Calculated longitudinal speed of sound and density for crystals that contain zirconium

The longitudinal speed of sound and density shown for these 12 crystals that contain zirconium come from SevenNet-0 calculations run in SevenNet 0.13.0.

| crystal | longitudinal speed of sound (km/s) | density (g/cm³) |
|---|---|---|
| Zr4CrC2N3 (I4/mmm) | 7.39 | 6.663 |
| ZrCo2 (cubic Laves) | 5.21 | 8.359 |
| ZrSi2C3 (P6_3mc) | 8.31 | 4.122 |
| ZrTaMo (Cmmm) | 4.00 | 10.894 |
| Zr2SiSnO8 (I-4m2) | 7.22 | 5.051 |
| Sr3ZrOsO7 (I4mm) | 5.75 | 6.185 |
| La2ZrPbO6 (R-3) | 4.63 | 6.641 |
| MgZrNi2Sb2 (R3m) | 4.59 | 6.879 |
| ZrTiVN3 (P-3m1) | 7.41 | 6.264 |
| ZrSiC2 (Cm) | 7.34 | 4.477 |
| ZrGeO4 (Cmmm) | 7.69 | 5.484 |
| Ba2ZrTaO6 (P4/mmm) | 5.96 | 7.213 |

Crystals with a higher density tend to have a lower longitudinal speed of sound, though not in every case. Zr4CrC2N3 has a higher density than Sr3ZrOsO7 (6.663 g/cm³ against 6.185 g/cm³). Its longitudinal speed of sound, at 7.39 km/s, is nevertheless higher than the 5.75 km/s of Sr3ZrOsO7. ZrSi2C3 has the highest longitudinal speed of sound in the table (8.31 km/s). The lowest belongs to ZrTaMo (4.00 km/s). The 3 crystals that contain carbon have a mean longitudinal speed of sound of 7.68 km/s. The others average 5.83 km/s.